**Table of lattice parameter a, Young's modulus, elastic constant C33 and elastic constant C12: crystals of the NiAs type**

Below are the lattice parameter a, Young's modulus, elastic constant C33 and elastic constant C12 of 13 crystals of the NiAs type, all calculated in UPET at the PET-OMAD-S level.

| crystal | a (Å) | Young's modulus (GPa) | C33 (GPa) | C12 (GPa) |
|---|---|---|---|---|
| VN | 2.72 | 560.7 | 782.48 | 151.3 |
| AlRu | 2.85 | 148.8 | 308.89 | 139.1 |
| AlRh | 2.89 | 169.8 | 304.08 | 100.0 |
| AlAg | 2.90 | 88.3 | 203.94 | 112.3 |
| HfN | 3.12 | 380.1 | 485.16 | 160.7 |
| VAs | 3.23 | 240.0 | 313.12 | 75.2 |
| NbAs | 3.40 | 222.3 | 321.73 | 90.0 |
| TiAs | 3.55 | 142.6 | 176.28 | 57.1 |
| ScS | 3.56 | 138.8 | 169.16 | 49.4 |
| NiAs | 3.61 | 116.6 | 211.50 | 126.0 |
| ScSe | 3.74 | 105.0 | 125.76 | 44.1 |
| ScTe | 4.04 | 68.7 | 89.40 | 36.0 |
| PdTe | 4.17 | 67.2 | 160.51 | 102.8 |

The elastic constant C33 is highest for VN, at 782.48 GPa, and lowest for ScTe, at 89.40 GPa. In most pairs of crystals, the one with the higher Young's modulus also has the higher elastic constant C33. TiAs goes against this: its Young's modulus is higher than that of NiAs (142.6 GPa against 116.6 GPa), yet its elastic constant C33 is lower (176.28 GPa against 211.50 GPa). A further exception concerns ScS and AlAg. Although the Young's modulus of ScS is higher (138.8 GPa against 88.3 GPa), its elastic constant C33 is lower (169.16 GPa against 203.94 GPa). The elastic constant C33 drops steadily down the group: ScS 169.16 GPa, ScSe 125.76 GPa, ScTe 89.40 GPa. Mean elastic constant C33: 128.11 GPa for the 3 crystals that contain scandium, 326.77 GPa for the rest.